A comparison of bulk modulus, formation energy and Young's modulus among crystals that contain copper

The table below lists the bulk modulus, formation energy and Young's modulus of 16 crystals that contain copper, calculated with PET-MAD-S 1.6 in UPET 0.3.1. Mean atomic masses were not computed in this study but derived from the formulas.

```
crystal             bulk modulus (GPa)  mean atomic mass (u)  formation energy (eV/atom)  Young's modulus (GPa)
Cs2CuBiI6 (P4/mmm)                  20                   130                     −1.0450                  25.44
Na2CuAgI4 (P-42m)                   20                    91                     −0.9238                   6.94
NaCuAg2I4 (P-42m)                   25                   101                     −0.6512                  12.50
ZnCu2SnSe2S2 (P-4)                  65                    67                     −0.5355                  70.75
CdCu2GeS4 (Aem2)                    70                    55                     −0.5253                  70.69
Cu2HgSiS4 (I-4)                     74                    61                     −0.4936                  68.55
ZnCu2GeSe4 (Aem2)                   62                    73                     −0.4350                  70.50
Cu5TeS4 (Cm)                        85                    57                     −0.2525                  53.06
AlCu2Ag (F-43m)                    125                    65                     −0.0545                  81.16
Al2CuAg (Imm2)                      98                    56                     −0.0432                 108.23
Ti3Cu4W (I4mm)                     151                    73                     −0.0369                 146.27
Cu3Au (Cu3Au type)                 131                    97                     −0.0323                 130.66
AlInCu (Fmmm)                       89                    68                      0.0077                  65.76
InCu2Ag (P4/mmm)                   103                    87                      0.0436                  85.03
AlCu2Ag3 (P2/m)                    103                    80                      0.0588                  80.42
CuAg5Sn6 (R-3)                      64                   110                      0.0971                  32.97
```

Of all the crystals in the table, Ti3Cu4W has the highest Young's modulus (146.27 GPa) and Na2CuAgI4 has the lowest Young's modulus (6.94 GPa). Where the bulk modulus is higher, the Young's modulus is usually higher too. The rule does not hold for every pair. Although AlInCu has the higher bulk modulus (89 GPa, compared with 65 GPa for ZnCu2SnSe2S2), its Young's modulus of 65.76 GPa is lower than the 70.75 GPa of ZnCu2SnSe2S2. Averaged over the 3 crystals that contain iodine, the Young's modulus is 14.96 GPa. For the remaining crystals the mean is 81.85 GPa.